### Calculated change in volume per atom and distance to the site's neighbours of point defects in crystals that contain tantalum

Below are the change in volume per atom and distance to the site's neighbours of 7 point defects in crystals that contain tantalum. All values come from PET-OMAD-S calculations run in UPET 0.3.1.

<table>
<tr><th>crystal</th><th>crystal structure</th><th>defect</th><th>change in volume (%)</th><th>mean distance to neighbours (Å)</th></tr>
<tr><td>TaInSe2</td><td>P-6m2</td><td>11.1% Ga</td><td>-0.6</td><td>3.22</td></tr>
<tr><td>TaW3C4</td><td>Pmm2</td><td>Se-doped, cell of 32 atoms</td><td>3.5</td><td>2.37</td></tr>
<tr><td>TaNbVC3</td><td>P3m1</td><td>Hf-doped, cell of 24 atoms</td><td>0.9</td><td>2.24</td></tr>
<tr><td>Ta2Si</td><td>I4/mcm</td><td>Hf-doped, cell of 24 atoms</td><td>0.8</td><td>3.02</td></tr>
<tr><td>ScTaInC</td><td>P-6m2</td><td>25% Pb</td><td>0.6</td><td>3.19</td></tr>
<tr><td>TaNb2MoAs8</td><td>Cm</td><td>12.5% Al</td><td>0.0</td><td>2.81</td></tr>
<tr><td>TaW2N3</td><td>P-6m2</td><td>5.56% O</td><td>0.9</td><td>2.33</td></tr>
</table>

At 3.22 Å, the distance to the site's neighbours of TaInSe2 with 11.1% Ga is the largest in the table. The smallest is that of Hf-doped TaNbVC3, at 2.24 Å. The change in volume per atom and the distance to the site's neighbours tend to move in opposite directions: a larger change in volume per atom usually goes with a smaller distance to the site's neighbours. The tendency does not hold for Se-doped TaW3C4 and Hf-doped TaNbVC3. Although the change in volume per atom of Se-doped TaW3C4, 3.5 %, is larger than that of Hf-doped TaNbVC3, 0.9 %, its distance to the site's neighbours of 2.37 Å is larger than the 2.24 Å of Hf-doped TaNbVC3.